### Calculated defect formation energy and maximum gap near the Fermi level for point defects in crystals that contain cadmium

We calculated the defect formation energy and maximum gap near the Fermi level of 18 point defects in crystals that contain cadmium with r2SCAN, using VASP. The results are listed below.

| crystal | crystal structure | defect | defect formation energy (eV) | max. gap near the Fermi level (eV) |
|---|---|---|---|---|
| ZnCd3Se4 | P-43m | Zn-on-Cd antisite, cell of 32 atoms | -0.110 | 1.161 |
| Cd6TeSe3S2 | Pm | S-on-Se antisite (site 3 of 3), cell of 24 atoms | -0.059 | 0.778 |
| Mg2ZnCdTe4 | Cm | Cd-on-Zn antisite, cell of 32 atoms | -0.049 | 1.881 |
| Mg2ZnCd2Te5 | Cm | Zn-on-Cd antisite (site 1 of 2), cell of 30 atoms | 0.066 | 1.871 |
| Zn4CdTeSe4 | R3m | Li interstitial, cell of 31 atoms | 0.175 | 0.508 |
| Cd2TeSe | R3m | Te-on-Se antisite, cell of 28 atoms | 0.326 | 0.756 |
| Cd3SeS2 | P3m1 | Ne interstitial, cell of 55 atoms | 0.824 | 1.172 |
| Cd3HgSeS3 | P3m1 | Se interstitial, cell of 33 atoms | 1.429 | 0.556 |
| ZnCdTe2 | P-4m2 | Te-on-Cd antisite, cell of 32 atoms | 2.601 | 1.074 |
| Zn3Cd3Te5Se | P3m1 | Cd-on-Te antisite (site 5 of 5), cell of 36 atoms | 2.833 | 0.466 |
| Cd5HgSe3S3 | P3m1 | S vacancy (site 3 of 3), cell of 35 atoms | 3.060 | 0.931 |
| CdS | wurtzite | S interstitial, cell of 37 atoms | 3.131 | 1.135 |
| Cd2SeS | P-4m2 | Se-on-Cd antisite, cell of 32 atoms | 3.227 | 1.046 |
| Zn5CdTe6 | Cm | Te vacancy (site 3 of 6), cell of 23 atoms | 3.459 | 1.549 |
| ZnCd3Te2Se2 | P3m1 | Cd-on-Se antisite (next to 1 Cd and 3 Zn), cell of 32 atoms | 3.473 | 0.293 |
| MgZnCdTe3 | P3m1 | Cd-on-Te antisite (next to 3 Mg and 1 Zn), cell of 24 atoms | 4.438 | 1.016 |
| ZnCd5O6 | P-3m1 | Cd vacancy (site 1 of 3), cell of 35 atoms | 4.633 | 0.291 |
| MgCd5S6 | P3m1 | Cd vacancy (site 5 of 5), cell of 47 atoms | 4.727 | 1.813 |

The maximum gap near the Fermi level is largest for the Cd-on-Zn antisite in Mg2ZnCdTe4, at 1.881 eV, and smallest for the Cd vacancy in ZnCd5O6, at 0.291 eV. The defect formation energy does not follow the maximum gap near the Fermi level in any clear way here. The mean maximum gap near the Fermi level is 1.645 eV among the 4 crystals that contain magnesium and 0.837 eV among the rest.